The table covers 11 crystals that contain aluminium. Its columns give the Poisson's ratio and longitudinal speed of sound, computed with r2SCAN in GPAW 26.7.0.

| crystal | Poisson's ratio | longitudinal speed of sound (km/s) |
|---|---|---|
| Al3CuAs2Se2 (P-4m2) | 0.2876 | 5.4 |
| NbAl6W (Cmmm) | 0.2193 | 6.9 |
| Al3GaSb4 (Pm) | 0.2549 | 4.7 |
| Al2Ga2SbAs3 (Cmm2) | 0.2484 | 5.2 |
| AlN (NiAs type) | 0.2021 | 11.4 |
| AlInS3 (R3c) | 0.3062 | 6.0 |
| AlP (NiAs type) | 0.2926 | 7.9 |
| AlIn2As3 (P3m1) | 0.2767 | 4.6 |
| AlGa3SbAs3 (R3m) | 0.2447 | 5.0 |
| Al3CuAs2Te2 (P-4m2) | 0.2788 | 5.0 |
| AlInSbAs (P3m1) | 0.2714 | 4.4 |

Do not look for a pattern between longitudinal speed of sound and Poisson's ratio here. The table shows none. The Poisson's ratio ranges from 0.2021 for AlN to 0.3062 for AlInS3. Calculations like these do not tell us whether every crystal here can be made. Some exist only on paper.